Point defects in crystals that contain zinc, calculated gap between filled and empty levels and outward shift of the neighbours

The following table contains calculated values of the gap between filled and empty levels and outward shift of the neighbours for 8 point defects in crystals that contain zinc. The calculations were carried out in Quantum ESPRESSO with PBEsol.

| crystal | crystal structure | defect | gap between filled and empty levels (eV) | mean outward shift of neighbours (Å) |
|---|---|---|---|---|
| ZnCu2SiSe4 | I-4 | Zn-on-Si antisite, cell of 32 atoms | 0.000 | 0.090 |
| ScZnInO4 | R3m | In vacancy, cell of 27 atoms | 0.000 | 0.248 |
| Ba2ZnGe2O7 | P-42_1m | Ba vacancy, cell of 23 atoms | 0.000 | 0.218 |
| MgZnO2 | P-4m2 | Zn-on-Mg antisite, cell of 32 atoms | 1.732 | 0.009 |
| ZnIn2Se4 | I-4 | In-on-Zn antisite, cell of 35 atoms | 0.000 | 0.165 |
| Zn5CdO6 | R3 | O vacancy (site 2 of 4), cell of 23 atoms | 0.870 | -0.193 |
| MgZn3O4 | P3m1 | O vacancy (site 3 of 4), cell of 31 atoms | 0.930 | -0.075 |
| ZnCdSn2O6 | R3 | Sn-on-Cd antisite, cell of 40 atoms | 0.598 | 0.002 |

Crystals with a larger outward shift of the neighbours mostly have a smaller gap between filled and empty levels. An exception is found in the Zn-on-Mg antisite in MgZnO2 and the O vacancy in Zn5CdO6: the Zn-on-Mg antisite in MgZnO2 has the larger outward shift of the neighbours of the two (0.009 Å against -0.193 Å), yet its gap between filled and empty levels is larger than that of the O vacancy in Zn5CdO6 (1.732 eV against 0.870 eV).